## Calculated density of states near the Fermi level and change in volume per atom of point defects in crystals that contain tin

Listed here are 14 point defects in crystals that contain tin with their density of states near the Fermi level and change in volume per atom. The values come from calculations with r2SCAN, run in VASP.

| crystal | crystal structure | defect | DOS within 0.4 eV of the Fermi level (states/eV per atom) | change in volume (%) |
|---|---|---|---|---|
| Mn3Sn | P6_3/mmc | Al-doped, cell of 24 atoms | 0.74 | −2.2 |
| Si4Ge3Sn | P3m1 | P-doped, cell of 32 atoms | 0.15 | −0.7 |
| Si5GeSn2 | R3m | P-doped, cell of 32 atoms | 0.12 | −0.2 |
| InAg6Sn | P4/mmm | Hg-doped, cell of 32 atoms | 0.29 | 0.0 |
| Si3Sn | Pmma | 12.5% Ga | 0.09 | −1.5 |
| Ge5Sn3 | R3 | Al-doped, cell of 32 atoms | 0.26 | 0.0 |
| Cu2AgSn | P-6m2 | In-doped, cell of 32 atoms | 0.39 | 0.2 |
| Zr2SnC | P6_3/mmc | 12.5% Ge | 0.34 | −0.9 |
| AuSn | NiAs type | 6.25% Ti | 0.38 | −1.0 |
| Cu3Sn | P6_3/mmc | Zn-doped, cell of 24 atoms | 0.27 | −2.4 |
| Pd2Pt2GeSn | Pmmm | 25% In | 0.36 | 3.1 |
| Sn | diamond | 12.5% Fe | 0.44 | −5.8 |
| Ge2Sn | P3m1 | As-doped, cell of 24 atoms | 0.12 | 1.0 |
| LaSn3 | Cu3Au type | Sr-doped, cell of 32 atoms | 0.52 | 0.3 |

Between Si3Sn with 12.5% Ga, at 0.09 states/eV per atom, and Al-doped Mn3Sn, at 0.74 states/eV per atom, lie all other densities of states near the Fermi level of the table. Across these crystals, changes in volume per atom and densities of states near the Fermi level vary without evident connection. Among the 3 crystals that contain silicon, the density of states near the Fermi level averages 0.12 states/eV per atom. The remaining crystals average 0.37 states/eV per atom.